The table below lists the effective electron mass, minimum direct gap and effective hole mass of 9 crystals that contain gallium, all calculated with r2SCAN+rVV10 in VASP. Before these calculations, the structures had been relaxed with a different method, PBE.

| crystal | electron mass (mₑ) | minimum direct gap (eV) | hole mass (mₑ) |
|---|---|---|---|
| AlGa4As5 (R3m) | 0.048 | 0.79 | 0.11 |
| Al2GaInSe6 (R3) | 0.066 | 0.63 | 0.52 |
| LuAlGa2Se6 (R3) | 0.078 | 0.69 | 0.90 |
| Ga8As3P5 (Pm) | 0.170 | 1.27 | 0.21 |
| AlGa4N5 (R3m) | 0.186 | 2.25 | 0.45 |
| YGaN2 (P-4m2) | 0.224 | 2.02 | 1.44 |
| Al2GaInO6 (Cm) | 0.305 | 2.57 | 5.00 |
| AlGa4P5 (R3m) | 0.350 | 2.06 | 0.24 |
| LuAlGa2S6 (R3) | 0.408 | 1.59 | 1.18 |

The minimum direct gap ranges from 0.63 eV for Al2GaInSe6 up to 2.57 eV for Al2GaInO6. There is a general tendency for the minimum direct gap to be larger when the effective electron mass is larger, but it is a tendency, not a strict rule. Compare LuAlGa2S6 with AlGa4N5. Although LuAlGa2S6 has the larger effective electron mass, 0.408 mₑ against 0.186 mₑ, its minimum direct gap of 1.59 eV is smaller than that of AlGa4N5, 2.25 eV. A clean example is AlGa4N5 2.25 eV, AlGa4P5 2.06 eV, AlGa4As5 0.79 eV: one element runs down its group and the minimum direct gap decreases steadily.